This table collects calculated density and mean nearest-neighbour distance for 8 crystals of space group Fm-3m, obtained with PET-MAD-S 1.6 in UPET 0.3.1. The mean atomic mass requires no calculation beyond the formula itself.

```
crystal    density (g/cm³)  mean nearest-neighbour distance (Å)  mean atomic mass (u)
In3Sn                  7.3                                 3.25                115.79
Ba2LaNbO6              6.1                                 2.24                 60.25
Cs2AuAsF6              5.8                                 2.33                 65.17
Na2TiCl6               2.3                                 2.57                 34.06
Cs2RbBiH6              4.1                                 2.48                 56.63
CaSnF6                 3.0                                 2.01                 34.10
SrGeF6                 3.0                                 1.88                 34.28
Ba3WS6                 4.5                                 2.69                 78.82
```

The mean atomic mass generally follows the density: a higher density mostly comes with a higher mean atomic mass. The tendency does not hold for Ba2LaNbO6 and Ba3WS6. With 6.1 g/cm³ against 4.5 g/cm³, Ba2LaNbO6 leads in density, while its mean atomic mass of 60.25 u is lower than the 78.82 u of Ba3WS6. Although Ba3WS6 has heavier atoms than Ba2LaNbO6, its density is lower. Its volume per atom of 28.94 Å³, compared with 16.36 Å³ for Ba2LaNbO6, accounts for this, as density equals mean atomic mass over volume per atom. The density ranges from 2.3 g/cm³ for Na2TiCl6 to 7.3 g/cm³ for In3Sn.